The table gives calculated values of the formation energies for 19 crystals that contain titanium. The calculations were done in VASP with PBE. It should be said that the mean atomic mass is taken from the formula and not from the calculations.

| crystal | structure | mean atomic mass (u) | formation energy (eV/atom) |
|---|---|---|---|
| K3TiF7 | P4/mbm | 27.10 | -3.149 |
| Zr3Hf2Ti3Si8 | Pmm2 | 62.43 | -0.498 |
| SrTi2PbO6 | Pmm2 | 48.65 | -2.749 |
| TiNb3Ir8 | P-4m2 | 155.36 | -0.269 |
| ZrTiS2O2 | Cmmm | 39.20 | -2.080 |
| Ti3V3Ge5 | C2/m | 59.96 | -0.548 |
| TiAlPdAs | Pmn2_1 | 64.05 | -0.524 |
| TiNbAlC | P6_3mc | 44.94 | -0.690 |
| Ti3Se4 | P6_3/m | 65.64 | -1.218 |
| Ti2TaRu3Ge3 | Amm2 | 88.64 | -0.525 |
| Ti4CrN5 | R-3m | 31.35 | -1.476 |
| Ti6Ni16Ge7 | Fm-3m | 59.82 | -0.488 |
| ZrTi3S8 | Cmmm | 40.94 | -1.220 |
| MgTiO3 | C2/m | 24.03 | -2.905 |
| Ti4CrBi2 | I4/mcm | 94.49 | -0.216 |
| Ti3Co3B | Fd-3m | 47.32 | -0.323 |
| HfTi4N5 | R-3m | 44.00 | -1.722 |
| TiNbInC | P6_3mc | 66.90 | -0.620 |
| Y2TiMnO6 | P2_1/m | 37.66 | -3.007 |

Ti4CrBi2 has the highest formation energy in the table (-0.216 eV/atom), while the lowest formation energy belongs to K3TiF7 (-3.149 eV/atom). As a rough trend, the formation energy is higher for crystals whose mean atomic mass is higher. An exception is Ti3Se4: its mean atomic mass is higher than that of Ti3Co3B (65.64 u against 47.32 u), yet its formation energy is lower (-1.218 eV/atom against -0.323 eV/atom). A mean formation energy of -2.685 eV/atom is found for the 4 crystals that contain oxygen, while the other crystals have a mean of -0.899 eV/atom.